Calculated values (PET-OMAD-S, UPET 0.3.1) of the density and mean nearest-neighbour distance are tabulated for 9 crystals of two elements. Unlike the other columns, the mean atomic mass is fixed by the formula.

| crystal | structure | density (g/cm³) | mean atomic mass (u) | mean nearest-neighbour distance (Å) |
|---|---|---|---|---|
| TiO2 | Pbca | 4.159 | 26.62 | 1.871 |
| Al3Ni | R-3m | 4.096 | 34.91 | 2.537 |
| AlCu3 | Pmmn | 7.560 | 54.41 | 2.555 |
| Li3Pb | Fm-3m | 5.233 | 57.00 | 2.864 |
| ZrNi | Cmcm | 7.711 | 74.96 | 2.617 |
| Sr3Ca | Cu3Au type | 2.575 | 75.73 | 4.103 |
| AgI | wurtzite | 5.771 | 117.39 | 2.798 |
| IrRu3 | Cu3Au type | 15.211 | 123.86 | 2.674 |
| AgAu4 | Immm | 17.628 | 179.15 | 2.850 |

A larger mean nearest-neighbour distance tends to go with a higher mean atomic mass, though not in every case. Li3Pb and IrRu3 run against this. Li3Pb has the larger mean nearest-neighbour distance (2.864 Å against 2.674 Å), but its mean atomic mass, 57.00 u, is lower than the 123.86 u of IrRu3. The largest mean nearest-neighbour distance in the table is found for Sr3Ca (4.103 Å), the smallest for TiO2 (1.871 Å). Li3Pb (mean nearest-neighbour distance 2.864 Å, mean atomic mass 57.00 u) and AgAu4 (mean nearest-neighbour distance 2.850 Å, mean atomic mass 179.15 u) match in the one property but not in the other.